Results: formation energy and band gap of crystals that contain yttrium

Listed below are 10 crystals that contain yttrium and their formation energy and band gap, each computed in Quantum ESPRESSO 7.5 with PBE.

```
crystal,structure,formation energy (eV/atom),band gap (eV)
YBiTeO2,I4mm,-1.8863,0.74
YMnSe3,P6_3/mmc,-1.0778,0.00
YPd2Sb2,P4/nmm,-0.7017,0.00
YAlSi2O7,C2,-3.0128,4.84
Lu2YAl3O9,Cmmm,-3.1272,3.07
YIn3N4,Cmmm,-0.2045,0.00
YAl4N5,I4/m,-1.0947,2.52
YAl10InN12,P-1,-0.9836,3.54
LaY2ScO6,R3,-3.4860,4.33
YSc3AlN5,Imm2,-1.6226,0.31
```

The formation energies range from −3.4860 eV/atom for LaY2ScO6 to −0.2045 eV/atom for YIn3N4. The band gaps roughly run against the formation energies, with the smaller band gaps found mostly among the crystals of higher formation energy. This does not hold for YAl10InN12 compared with YBiTeO2. With a higher formation energy, −0.9836 eV/atom versus −1.8863 eV/atom, YAl10InN12 nonetheless has a larger band gap, 3.54 eV versus 0.74 eV. It should be kept in mind that PBE usually underestimates band gaps relative to measured values. Whether each of these crystals can be synthesised is not established by such calculations. Some are known only as hypothetical structures.